Table of minimum direct gap and effective hole mass for crystals of space group Cmc2_1

VASP calculations at the PBE level provide the minimum direct gap and effective hole mass listed here for 11 crystals of space group Cmc2_1. Mean atomic masses in the table follow from the formulas and are not results of the calculations.

| crystal | minimum direct gap (eV) | mean atomic mass (u) | hole mass (mₑ) |
|---|---|---|---|
| TaBiO4 | 3.02 | 75.7 | 1.4 |
| CsAlH4 | 2.83 | 27.3 | 0.9 |
| SiSb2O5 | 2.66 | 44.0 | 2.1 |
| Zn2CdS3 | 1.66 | 56.6 | 0.4 |
| Ga2InP3 | 1.03 | 57.9 | 0.2 |
| Zn3Te2Se | 0.95 | 88.4 | 0.2 |
| Zn2CdSe3 | 0.91 | 80.0 | 0.2 |
| Zn2CdTe3 | 0.90 | 104.3 | 0.2 |
| Cs2TeSe2 | 0.84 | 110.3 | 1.6 |
| GaIn2P3 | 0.81 | 65.4 | 0.2 |
| HfGeTe4 | 0.53 | 126.9 | 0.4 |

With 3.02 eV, TaBiO4 has the largest minimum direct gap listed, while HfGeTe4 has the smallest at 0.53 eV. Minimum direct gap and mean atomic mass tend to move in opposite directions here: a higher mean atomic mass mostly comes with a smaller minimum direct gap. Compared with Zn2CdS3, TaBiO4 has the higher mean atomic mass (75.7 u against 56.6 u), yet its minimum direct gap, at 3.02 eV against 1.66 eV, is larger. The series Zn2CdS3 1.66 eV, Zn2CdSe3 0.91 eV, Zn2CdTe3 0.90 eV changes one element down a group, and each step lowers the minimum direct gap.